The table lists the change in volume per atom, distance to the site's neighbours and substitution energy of 10 point defects in crystals that contain gallium, calculated with PET-OMAD-S in UPET 0.3.1.

| crystal | crystal structure | defect | change in volume (%) | mean distance to neighbours (Å) | substitution energy (eV) |
|---|---|---|---|---|---|
| LiGaAg2 | Heusler | Sn-doped, cell of 32 atoms | 1.882 | 2.8168 | -0.006 |
| GaAlN2 | P3m1 | Ge-doped, cell of 36 atoms | -0.225 | 1.8822 | 0.803 |
| Ga2AsP | R3m | S-doped, cell of 28 atoms | -0.719 | 2.4342 | -0.573 |
| GaB2As3 | P3m1 | Zn-doped, cell of 48 atoms | 2.069 | 2.3249 | 0.074 |
| Ga2In3As5 | R3m | Ge-doped, cell of 30 atoms | -1.191 | 2.4736 | 0.499 |
| Al2Ga4P5N | C2 | Si-doped, cell of 36 atoms | -0.553 | 1.8270 | 0.724 |
| Sc3Ga2InN6 | Cm | Si-doped, cell of 24 atoms | -1.833 | 2.0177 | -0.770 |
| GaAs | zinc blende | Zn-doped, cell of 32 atoms | -0.121 | 2.4302 | 0.497 |
| AlGa2Sb3 | P3m1 | Hg-doped, cell of 36 atoms | 0.696 | 2.7565 | 0.809 |
| Ga4SiPb | R3m | As-doped, cell of 24 atoms | -3.030 | 2.8051 | -0.367 |

Distance to the site's neighbours does not follow substitution energy in any clear way across these crystals. The mean distance to the site's neighbours is 1.9090 Å among the 3 crystals that contain nitrogen and 2.5773 Å among the rest. Convention: defects are neutral, and the reference for added or removed atoms is the pure elements.